For 15 crystals with the Heusler structure, the table lists Fermi velocity and maximum atomic spin moment as calculated at the PBE level in FLEUR. The mean atomic mass column comes from the formula alone, not from the calculations.

| crystal | mean atomic mass (u) | mean Fermi velocity (×10⁵ m/s) | max. spin moment of an atom (μB) |
|---|---|---|---|
| CoAg2Pb | 120 | 1.78 | 1.7 |
| MnAlAu2 | 119 | 7.95 | 3.8 |
| VOs2Si | 115 | 2.72 | 0.8 |
| Mn2CdHg | 106 | 4.14 | 3.9 |
| MnTlNi2 | 94 | 4.51 | 3.6 |
| Cr2TlCo | 92 | 1.91 | 2.9 |
| Co2AgSn | 86 | 2.74 | 0.9 |
| AlCoAg2 | 75 | 2.67 | 1.4 |
| MnNi2Sn | 73 | 4.50 | 3.5 |
| GaNi2Ru | 72 | 1.63 | 0.7 |
| MnInNi2 | 72 | 4.52 | 3.5 |
| MnGaNi2 | 61 | 4.17 | 3.4 |
| Cr2GaCo | 58 | 1.85 | 2.2 |
| MnFe2Si | 49 | 1.29 | 2.4 |
| VMn2Si | 47 | 2.44 | 0.6 |

Where the maximum atomic spin moment is larger, the Fermi velocity tends to be higher too. MnFe2Si goes against this. Its maximum atomic spin moment is larger than that of VOs2Si (2.4 μB against 0.8 μB), yet its Fermi velocity is lower (1.29 ×10⁵ m/s against 2.72 ×10⁵ m/s). Mean maximum atomic spin moment: 3.1 μB for the 8 crystals that contain manganese, 1.5 μB for the rest.